**Iodine-doped crystals: maximum gap near the Fermi level and distance to the site's neighbours**

This table collects calculated maximum gap near the Fermi level and distance to the site's neighbours for 16 iodine-doped crystals, obtained with rev-vdW-DF2 in VASP.

```
crystal    crystal structure                     defect  max. gap near the Fermi level (eV)  mean distance to neighbours (Å)
H6C6Br3N              P2_1/m  I-doped, cell of 32 atoms                                 3.4                           2.1170
WTe2                P6_3/mmc  I-doped, cell of 24 atoms                                 0.5                           2.7811
GeSnSe2               Pmn2_1  I-doped, cell of 32 atoms                                 0.4                           3.1707
Ge4TeSe2S                 Pm  I-doped, cell of 32 atoms                                 0.3                           3.0410
WMoTe2Se2              P-6m2  I-doped, cell of 24 atoms                                 0.5                           2.8001
W2SeS3                  P3m1  I-doped, cell of 24 atoms                                 0.5                           2.8040
GeSb2Te3S                R3m  I-doped, cell of 28 atoms                                 0.3                           3.1583
GeBi4Te7               P-3m1  I-doped, cell of 36 atoms                                 0.3                           3.4144
Sn2SeS3                 P3m1  I-doped, cell of 24 atoms                                 0.4                           3.0387
WMo3Te8                P-6m2  I-doped, cell of 36 atoms                                 0.5                           2.8184
Mo4Se7S                  R3m  I-doped, cell of 24 atoms                                 0.6                           2.7994
PtS2               CdI2 type  I-doped, cell of 27 atoms                                 0.3                           2.7303
W4TeSe6S                P3m1  I-doped, cell of 48 atoms                                 0.5                           2.7690
W2Se3S                  P3m1  I-doped, cell of 24 atoms                                 0.6                           2.7770
Mo4Te5Se3                 Pm  I-doped, cell of 24 atoms                                 0.6                           2.7663
Ge2Sb2Te5              P-3m1  I-doped, cell of 36 atoms                                 0.2                           3.1465
```

I-doped GeBi4Te7 has the largest distance to the site's neighbours in the table, 3.4144 Å, and I-doped H6C6Br3N has the smallest, 2.1170 Å. The distance to the site's neighbours and the maximum gap near the Fermi level tend to move in opposite directions: a larger distance to the site's neighbours usually goes with a smaller maximum gap near the Fermi level. Compared with I-doped PtS2, I-doped W2SeS3 has a larger distance to the site's neighbours (2.8040 Å against 2.7303 Å) but a larger maximum gap near the Fermi level (0.5 eV against 0.3 eV), which runs against the trend. Taking the 5 crystals that contain germanium separately, their mean distance to the site's neighbours is 3.1862 Å, compared with 2.7456 Å for the remaining crystals.